For 8 crystals that contain arsenic we calculated the densities with PBE in the unnamed code, and the table collects the results. The column with the mean atomic mass needs no calculation at all. You can read it off the formula.

| crystal | density (g/cm³) | mean atomic mass (u) |
|---|---|---|
| AlIn2As3 (Cc) | 4.877 | 80 |
| Ga2AsN (P4/mmm) | 6.244 | 57 |
| GaAsSe3 (R3m) | 5.455 | 76 |
| Al5As (P4/mmm) | 2.188 | 35 |
| SrOs4As12 (Im-3) | 8.975 | 103 |
| LaScAs2 (R-3m) | 5.552 | 83 |
| SbAs (zinc blende) | 4.675 | 98 |
| In3As (P6mm) | 5.176 | 105 |

Of all the crystals here, SrOs4As12 has the highest density, at 8.975 g/cm³, and Al5As has the lowest, at 2.188 g/cm³. If you look for a relation between the density and the mean atomic mass here, you won't find a clear one.